The following table gathers 7 films that contain lanthanum, together with their density of states near the Fermi level and work function as calculated at the r2SCAN+rVV10 level in VASP. The crystal structures used here had been relaxed beforehand with PBE.

```
crystal,crystal structure,film,DOS within 0.2 eV of the Fermi level (states/eV per atom),work function (eV)
LaRhSi3(100),I4mm,8.6 Å,0.429,4.06
LaCu2Ge2(100),I4/mmm,8.5 Å,0.480,4.05
LaNi2B2C(100),I4/mmm,5.7 Å,0.511,3.83
LaPd2Sb2(100),P4/nmm,7.1 Å,0.513,4.22
LaNiSi2(001),Cmcm,8.2 Å,0.551,3.91
LaPtGe(110),I4_1md,7.6 Å,0.676,3.63
LaScPt6(111),–,"9 Å, La at the surface",0.850,3.13
```

The density of states near the Fermi level ranges from 0.429 states/eV per atom for LaRhSi3(100) up to 0.850 states/eV per atom for LaScPt6(111). As a rule, though not without exceptions, the crystals whose work function is larger are those whose density of states near the Fermi level is lower. You can see an exception in LaPd2Sb2(100) and LaCu2Ge2(100): LaPd2Sb2(100) has the larger work function of the two, 4.22 eV compared with 4.05 eV, and still its density of states near the Fermi level (0.513 states/eV per atom) is higher than that of LaCu2Ge2(100) (0.480 states/eV per atom).